## Computed band gap, ionisation energy and electron affinity for films with (001) faces that contain oxygen

For 16 films with (001) faces that contain oxygen we calculated the band gap, ionisation energy and electron affinity with HSE06, using VASP 6.6.1. The results are collected in the table below. The structures used here were first relaxed with r2SCAN. The tabulated values were then calculated on those fixed structures.

| crystal | crystal structure | film | band gap (eV) | ionisation energy (eV) | electron affinity (eV) |
|---|---|---|---|---|---|
| ThGeO4(001) | I4_1/a | 8.6 Å | 5.6 | 7.85 | 2.29 |
| TaInO4(001) | P2/c | 10.3 Å | 4.4 | 7.83 | 3.45 |
| ScNbO4(001) | P2/c | 5.1 Å | 4.3 | 7.84 | 3.51 |
| TiO2(001) | C2/m | 12.5 Å | 4.0 | 7.91 | 3.89 |
| BaCeO3(001) | Pnma | 12.4 Å | 4.0 | 6.09 | 2.04 |
| PbO2(001) | rutile | 6.8 Å | 1.3 | 8.02 | 6.75 |
| TiGeO4(001) | P2_1/c | 4.9 Å | 4.1 | 8.16 | 4.08 |
| CdO(001) | rock salt | 7.1 Å | 1.1 | 5.65 | 4.60 |
| ZrTiO4(001) | C2/m | 21.7 Å | 4.1 | 7.26 | 3.13 |
| Y2HfO5(001) | Cmcm | 16.1 Å | 4.2 | 5.39 | 1.18 |
| TaVO5(001) | P2_1/m | 12.4 Å | 1.9 | 6.85 | 4.97 |
| ZrO2(001) | P4_2/mnm | 8.1 Å | 4.6 | 6.18 | 1.58 |
| GeO2(001) | P4_12_12 | 9.0 Å | 4.0 | 9.18 | 5.23 |
| NaIO4(001) | I4_1/a | 11.7 Å | 4.0 | 9.59 | 5.55 |
| KTcO4(001) | I4_1/a | 9.4 Å | 4.8 | 8.76 | 3.92 |
| Ta2CoO6(001) | P4_2/mnm | 4.5 Å | 2.7 | 8.80 | 6.12 |

Of the crystals listed, NaIO4(001) has the highest ionisation energy (9.59 eV) and Y2HfO5(001) has the lowest ionisation energy (5.39 eV). In most rows, a larger electron affinity is paired with a higher ionisation energy. Treat this as a tendency, not a rule. When CdO(001) and ThGeO4(001) are compared, the tendency is reversed: CdO(001) has the larger electron affinity, 4.60 eV against 2.29 eV, yet its ionisation energy is lower, 5.65 eV against 7.85 eV.